**Calculated volume per atom, Fermi velocity and formation energy for crystals that contain platinum**

Below are 10 crystals that contain platinum with their volume per atom, Fermi velocity and formation energy. All values were calculated in GPAW 26.7.0 at the PBE level.

<table>
<tr><th>crystal</th><th>structure</th><th>volume per atom (Å³)</th><th>mean Fermi velocity (×10⁵ m/s)</th><th>formation energy (eV/atom)</th></tr>
<tr><td>CoPtSi</td><td>half-Heusler</td><td>14.03</td><td>5.417</td><td>-0.5008</td></tr>
<tr><td>Mg2GaPt</td><td>F-43m</td><td>16.60</td><td>10.159</td><td>-0.4783</td></tr>
<tr><td>PdPtBiSb</td><td>P3m1</td><td>22.34</td><td>7.028</td><td>-0.3500</td></tr>
<tr><td>PdPtSbAs</td><td>P3m1</td><td>19.74</td><td>6.105</td><td>-0.3299</td></tr>
<tr><td>PdPtTe2</td><td>P-3m1</td><td>22.12</td><td>5.612</td><td>-0.2946</td></tr>
<tr><td>CuPt</td><td>P4/mmm</td><td>13.94</td><td>4.088</td><td>-0.1180</td></tr>
<tr><td>FeCoPt</td><td>I4mm</td><td>13.08</td><td>3.278</td><td>-0.0699</td></tr>
<tr><td>MnFePt</td><td>Imm2</td><td>14.00</td><td>3.430</td><td>-0.0474</td></tr>
<tr><td>Ni2Pt</td><td>CdI2 type</td><td>12.81</td><td>2.843</td><td>0.0037</td></tr>
<tr><td>PtRu3</td><td>Pmm2</td><td>14.20</td><td>3.647</td><td>0.0525</td></tr>
</table>

In crystals whose Fermi velocity is higher, the volume per atom is mostly larger. Mg2GaPt goes against this: its Fermi velocity is higher than that of PdPtTe2 (10.159 ×10⁵ m/s against 5.612 ×10⁵ m/s), yet its volume per atom of 16.60 Å³ is smaller than the 22.12 Å³ of PdPtTe2. Of all entries, PdPtBiSb shows the largest volume per atom (22.34 Å³) and Ni2Pt the smallest (12.81 Å³). Averaged over the 3 crystals that contain palladium, the volume per atom is 21.40 Å³. The remaining crystals average 14.09 Å³.